### Computed values: electron affinity and minimum direct gap of films that contain oxygen

Below are the electron affinity and minimum direct gap of 10 films that contain oxygen. We calculated them with PBE, using SIESTA 5.4.2. The geometries come from an earlier relaxation with r2SCAN.

```
crystal          crystal structure    film  electron affinity (eV)  minimum direct gap (eV)
MgO(110)               zinc blende  21.2 Å                   2.236                    3.228
ZrHfO4(001)                P-42_1m   6.4 Å                   2.066                    3.999
ZrTiO4(001)                   P2_1  10.3 Å                   1.452                    2.667
ZrGeO4(100)                   Cmmm   9.8 Å                   6.898                    0.517
HfSiO4(010)                   Cmmm   9.8 Å                   5.576                    1.135
KNO3(11-20)                    R3m   8.3 Å                   2.791                    2.989
LaTaSiGeO8(100)              I-4m2   6.9 Å                   4.057                    2.965
MoPbO4(001)                 I4_1/a  12.0 Å                   4.182                    2.693
GeO2(110)                   rutile   9.4 Å                   6.076                    1.401
HfSnO4(010)                 P2_1/c   9.6 Å                   5.195                    2.447
```

The minimum direct gap ranges from 0.517 eV for ZrGeO4(100) to 3.999 eV for ZrHfO4(001). On the whole, a crystal with a larger electron affinity has a smaller minimum direct gap. This is a tendency, not a law. Compare KNO3(11-20) and ZrTiO4(001). KNO3(11-20) has the larger electron affinity, 2.791 eV against 1.452 eV. But its minimum direct gap, 2.989 eV, is larger than the 2.667 eV of ZrTiO4(001). Split the table in two. The 3 crystals that contain germanium have a mean minimum direct gap of 1.628 eV. The others have a mean of 2.737 eV.